For 7 films with (0001) faces that contain oxygen, we calculate the minimum direct gap, ionisation energy and electron affinity with r2SCAN+rVV10, running the calculations in VASP 6.6.1, and collect the results in the table below. We take the structures as relaxed with PBE and do not relax them again.

```
crystal,crystal structure,film,minimum direct gap (eV),ionisation energy (eV),electron affinity (eV)
MgSiO3(0001),R-3,9.1 Å,4.855,5.5,0.80
Al2O3(0001),R-3c,13.1 Å,5.483,6.9,1.40
La2O3(0001),P-3m1,12.4 Å,4.479,5.8,1.42
SiO2(0001),P3_121,11.0 Å,4.200,8.7,4.57
In2O3(0001),R-3c,7.4 Å,1.997,6.9,4.89
SnO2(0001),P3_221,10.6 Å,2.126,7.8,5.71
GeO2(0001),P3_121,5.8 Å,2.326,8.5,6.23
```

Where the ionisation energy is higher, the electron affinity tends to be larger too. Compare SiO2(0001) with SnO2(0001). The ionisation energy is higher for SiO2(0001), 8.7 eV against 7.8 eV, and still the electron affinity of SiO2(0001) is smaller: 4.57 eV against 5.71 eV. The ionisation energy ranges from 5.5 eV for MgSiO3(0001) up to 8.7 eV for SiO2(0001).